For 13 sheets that contain sulfur, the mean nearest-neighbour distance and layer spacing were calculated with r2SCAN+D3(BJ)-ATM using the unnamed code, and the results are collected in the table below.

```
crystal        form  mean nearest-neighbour distance (Å)  layer spacing (Å)
ZrHfS4     2 layers                               2.5460               5.91
SnS2       3 layers                               2.5704               6.01
TiSnSe2S2  2 layers                               2.5132               6.07
VWS4       2 layers                               2.3594               6.09
Sn2SeS3    2 layers                               2.5924               6.10
TaWS4      2 layers                               2.4209               6.13
ReMoS4     4 layers                               2.3798               6.19
TaS2       3 layers                               2.4677               6.20
WS2        3 layers                               2.4058               6.27
V2Pd3S8    3 layers                               2.1768               6.52
WTeS       4 layers                               2.5222               6.73
GaS        2 layers                               2.3273               7.82
BiSbS3     2 layers                               2.6035               9.34
```

In this table there is no clear relation between the layer spacing and the mean nearest-neighbour distance. The layer spacing ranges from 5.91 Å for ZrHfS4 to 9.34 Å for BiSbS3.